The following table reports calculated band gaps for 14 crystals that contain sulfur. The calculations were made with LDA, and CP2K was used throughout. The crystal structures had previously been relaxed with r2SCAN+D3(BJ), and these calculations were made on the relaxed structures. The mean atomic mass is not a result of the calculations. It follows directly from the chemical formula.

```
crystal	structure	band gap (eV)	mean atomic mass (u)
C4S3Cl4	P-1	1.48	26.00
H2C6S2I2O	P-1	0.00	31.38
MnS2	P-1	0.28	39.69
NiS2	P6_3mc	0.00	40.94
MgIn2S4	P6_3mc	0.44	54.60
Mo4SeS7	Cm	0.83	57.27
VSnSe2S2	P3m1	0.00	65.29
ZrSeS	C2/m	0.35	67.42
GaIn2SeS3	P3m1	0.00	67.79
As4SeS	Pc	0.00	68.45
MoSeS	Pnma	0.86	68.99
Hg2SO4	P2/c	1.80	71.03
Sn3Se4S2	P3m1	0.52	81.79
Cu2Bi2SeSO2	P4mm	0.23	86.01
```

For the crystals listed, knowledge of the band gap gives little indication of the mean atomic mass.